The densities of states near the Fermi level below are computed values. We got them with LAK in VASP, for 11 crystals that contain bismuth. Structures first, then these numbers. The structures were relaxed with PBEsol. The mean atomic mass is just the formula, worked out. No calculation needed.

```
crystal	DOS within 0.2 eV of the Fermi level (states/eV per atom)	mean atomic mass (u)
InNi3AuBi (P3m1)	0.42	116
FeBiI (Pmn2_1)	0.43	131
FeBiSe3 (R3m)	0.32	100
HgPbBi2 (P4/mmm)	0.50	206
ScTi2BiO6 (R3)	0.36	45
RbBiO3 (cubic perovskite)	0.34	68
Hf3Ru3BiAs2 (P3)	0.42	133
InGeBiSe4 (I-4m2)	0.12	102
PtSnBi2O6 (R-3)	0.29	83
Ga2InBiP2 (P3m1)	0.05	88
AuPdBi8 (C222)	0.55	198
```

Which crystal has the highest density of states near the Fermi level? That's AuPdBi8, at 0.55 states/eV per atom. The lowest belongs to Ga2InBiP2, at 0.05 states/eV per atom. Now compare the mean atomic mass with the density of states near the Fermi level. A higher mean atomic mass mostly comes with a higher density of states near the Fermi level.

The trend isn't perfect. Compare InGeBiSe4 with ScTi2BiO6. Mean atomic mass: 102 u and 45 u. Density of states near the Fermi level: 0.12 states/eV per atom and 0.36 states/eV per atom. So InGeBiSe4 has the higher mean atomic mass, but its density of states near the Fermi level is lower. Another exception is Ga2InBiP2 and RbBiO3. Of the two, Ga2InBiP2 has the higher mean atomic mass, 88 u to 68 u. Yet the density of states near the Fermi level of Ga2InBiP2 is lower, 0.05 states/eV per atom to 0.34 states/eV per atom. Average the density of states near the Fermi level over the 3 crystals that contain indium. You get 0.20 states/eV per atom. Over the rest, 0.40 states/eV per atom.